Band gap, density and mean nearest-neighbour distance for a set of crystals of space group Immm

The following table gathers calculated band gap, density and mean nearest-neighbour distance for 8 crystals of space group Immm. The calculations were performed in VASP at the HSE06 level. The mean atomic mass requires no calculation, being determined by the composition.

```
crystal   band gap (eV)  density (g/cm³)  mean nearest-neighbour distance (Å)  mean atomic mass (u)
MgSn2S3             0.4             4.41                                 2.71                  59.7
SrCa2Te3            2.4             4.46                                 3.20                  91.8
SrS2                1.7             3.14                                 2.42                  50.6
Ba3Se2S             2.9             4.73                                 3.25                 100.3
BaS2                2.1             3.66                                 2.46                  67.2
HfPb3O8             1.5             9.54                                 2.11                  77.3
CaS2                1.3             2.45                                 2.37                  34.7
Zr3SnO8             4.3             5.71                                 2.08                  43.4
```

A larger mean nearest-neighbour distance tends to accompany a higher mean atomic mass in this table. The tendency does not hold for MgSn2S3 and HfPb3O8. Although the mean nearest-neighbour distance of MgSn2S3 is larger (2.71 Å as against 2.11 Å), its mean atomic mass of 59.7 u is lower than the 77.3 u of HfPb3O8. At 3.25 Å, the mean nearest-neighbour distance of Ba3Se2S is the largest in the table, whereas that of Zr3SnO8, at 2.08 Å, is the smallest.